The energy above the bulk and density of states near the Fermi level of 6 sheets that contain bromine, calculated at the rev-vdW-DF2 level with Quantum ESPRESSO 7.5, are listed in the table.

| crystal | form | energy above the bulk (J/m²) | DOS within 0.2 eV of the Fermi level (states/eV per atom) |
|---|---|---|---|
| AlCuPBr | 2 layers | 0.40 | 0.479 |
| FeCoPBr | 2 layers | 0.51 | 0.684 |
| NiSBr | single layer | 0.28 | 0.636 |
| CoSBr | 2 layers | 0.28 | 0.334 |
| CuBr2 | 2 layers | 0.26 | 0.701 |
| PdBr2 | 2 layers | 0.35 | 1.852 |

The densities of states near the Fermi level are not ordered in any evident manner by the energies above the bulk. Among the crystals listed, FeCoPBr exhibits the highest energy above the bulk, at 0.51 J/m², while CuBr2 exhibits the lowest, at 0.26 J/m².